Calculations with PBEsol in the unnamed code supplied the substitution energy, distance to the site's neighbours and change in volume per atom for the 8 germanium-doped crystals that contain silicon listed here.

| crystal | crystal structure | defect | substitution energy (eV) | mean distance to neighbours (Å) | change in volume (%) |
|---|---|---|---|---|---|
| Nb2WSi3C6 | P3m1 | Ge-doped, cell of 48 atoms | 3.101 | 2.20 | 3.1 |
| CdAg2SiS4 | Pmn2_1 | Ge-doped, cell of 32 atoms | 0.977 | 2.24 | 0.9 |
| HfNi2Si2 | I4/mmm | Ge-doped, cell of 45 atoms | 0.735 | 2.31 | 0.4 |
| MgCu2SiSe4 | Pmn2_1 | Ge-doped, cell of 32 atoms | 0.463 | 2.40 | 0.8 |
| CaSi2 | R-3m | Ge-doped, −1.2% biaxial strain in the (0001) plane, cell of 48 atoms | −0.096 | 2.44 | 0.0 |
| WSi2 | P6_222 | Ge-doped, cell of 27 atoms | 0.791 | 2.64 | 0.7 |
| NbPt2Si3 | Pmc2_1 | Ge-doped, cell of 24 atoms | 0.460 | 2.65 | 0.7 |
| Hf5Si3 | P6_3/mcm | Ge-doped, cell of 48 atoms | 0.145 | 2.88 | 0.2 |

Of all the entries, Ge-doped Nb2WSi3C6 shows the largest change in volume per atom and Ge-doped CaSi2 the smallest: 3.1 % against 0.0 %. Read row by row, the table suggests that the change in volume per atom mostly follows the substitution energy upward. The tendency does not hold everywhere. For Ge-doped HfNi2Si2, the substitution energy is 0.735 eV, above the 0.460 eV of Ge-doped NbPt2Si3, but the change in volume per atom of Ge-doped HfNi2Si2, 0.4 %, is smaller than that of Ge-doped NbPt2Si3, 0.7 %. Each defect is neutral, and its energy is calculated for atoms exchanged with the pure elements.